Entries: 7 crystals that contain lead. Columns: band gap and effective electron mass, as calculated with LDA in VASP 6.6.1.

```
crystal      structure  band gap (eV)  electron mass (mₑ)
TiSnPb2O6         Pmm2          2.309               0.690
Ti2SnPb3O9        Cmmm          2.259               1.158
ZrTi2Pb3O9        Cmmm          1.939               0.656
ScVPb2O6          Amm2          1.798               1.438
LaNbPb2O6         Pmm2          1.641               0.388
Sr2TiPbO6         Amm2          1.177               0.635
Ba4ZrPb3O12      Im-3m          0.867               0.244
```

In most cases a larger effective electron mass comes with a larger band gap. Not every pair follows this. For ScVPb2O6 the effective electron mass is 1.438 mₑ, for TiSnPb2O6 it is 0.690 mₑ, yet the band gap of ScVPb2O6, at 1.798 eV, is smaller than the 2.309 eV of TiSnPb2O6.

TiSnPb2O6 has the largest band gap (2.309 eV), Ba4ZrPb3O12 the smallest (0.867 eV). Crystals that contain titanium, 4 in all, show a mean band gap of 1.921 eV. For the others the mean is 1.435 eV.

These calculations do not show whether all of these crystals can be made, and some exist only on paper.